The density and formation energy shown below for 7 crystals of space group P-3m1 were calculated with LAK, with every run done in VASP.

```
crystal  density (g/cm³)  formation energy (eV/atom)
HfV2C3               8.5                     -0.6193
AlAuSe2              7.4                     -0.2843
HfMo2C3             10.1                     -0.2626
Cu2Pt3              15.0                      0.0342
Si2Sn                3.9                      0.2676
Al2SnC2              4.6                      0.4425
Ta3Cu2              12.9                      0.4942
```

Knowing the formation energy of a crystal in this set tells us little about its density. Ta3Cu2 has the highest formation energy in the set, at 0.4942 eV/atom, while the lowest formation energy belongs to HfV2C3, at -0.6193 eV/atom.